### Calculated lattice parameter a and formation energy of crystals of space group P4mm that contain chlorine

The table lists the lattice parameter a and formation energy of 9 crystals of space group P4mm that contain chlorine, calculated with PET-OMat-S in UPET.

<table>
<tr><th>crystal</th><th>a (Å)</th><th>formation energy (eV/atom)</th></tr>
<tr><td>Cs2KLiCl4</td><td>5.145</td><td>-2.0302</td></tr>
<tr><td>Cs2Li2Br3Cl</td><td>5.198</td><td>-1.8515</td></tr>
<tr><td>CsRbICl</td><td>5.108</td><td>-1.8417</td></tr>
<tr><td>Cs2Sn2Br3Cl3</td><td>5.781</td><td>-1.4904</td></tr>
<tr><td>CsTlICl</td><td>4.981</td><td>-1.4395</td></tr>
<tr><td>K2In2IBr2Cl</td><td>5.803</td><td>-1.2537</td></tr>
<tr><td>InTlBrCl</td><td>3.972</td><td>-0.9360</td></tr>
<tr><td>In2Tl2IBr2Cl</td><td>5.780</td><td>-0.8344</td></tr>
<tr><td>In2Ag2IBr2Cl</td><td>5.533</td><td>-0.5761</td></tr>
</table>

K2In2IBr2Cl has the largest lattice parameter a in the table (5.803 Å), and InTlBrCl has the smallest lattice parameter a (3.972 Å). Within this table, formation energy does not follow lattice parameter a in any evident way. The synthesisability of these crystals is outside the scope of such calculations. Some have not been prepared and are known only theoretically.